**The distance to the site's neighbours and substitution energy of point defects in crystals that contain molybdenum from calculation**

Collected below are the distance to the site's neighbours and substitution energy of 10 point defects in crystals that contain molybdenum, obtained from PET-OMat-S+D3(BJ) calculations carried out with UPET 0.3.1.

```
crystal	crystal structure	defect	mean distance to neighbours (Å)	substitution energy (eV)
Mo4SeS7	P3m1	Re-doped, cell of 48 atoms	2.447	1.1
W3MoS8	Pmm2	As-doped, cell of 24 atoms	2.564	1.7
WMo3Se5S3	P3m1	Cl-doped, cell of 36 atoms	2.526	0.6
MoSnS4	P-6m2	Bi-doped, cell of 24 atoms	2.663	1.2
MoS2	P6_3/mmc	P-doped, +1% biaxial strain in the (0001) plane, cell of 24 atoms	2.445	1.5
Mo2SeS3	C2/m	In-doped, cell of 24 atoms	2.597	4.5
Mo2TeS3	P3m1	As-doped, cell of 24 atoms	2.582	0.0
W3MoSe3S5	Cm	As-doped, cell of 24 atoms	2.566	1.1
WMoSe2S2	P-6m2	Sc-doped, cell of 24 atoms	2.499	-0.4
MoTeS	–	Br-doped, sheet, cell of 36 atoms	2.573	-0.2
```

Ordering the crystals by distance to the site's neighbours does not bring any clear order into their values of substitution energy. At the upper end of the distance to the site's neighbours values stands Bi-doped MoSnS4 with 2.663 Å. The lower end is held by P-doped MoS2, with 2.445 Å. Here the defects carry no charge, and the energies assume that atoms are exchanged with the pure elements.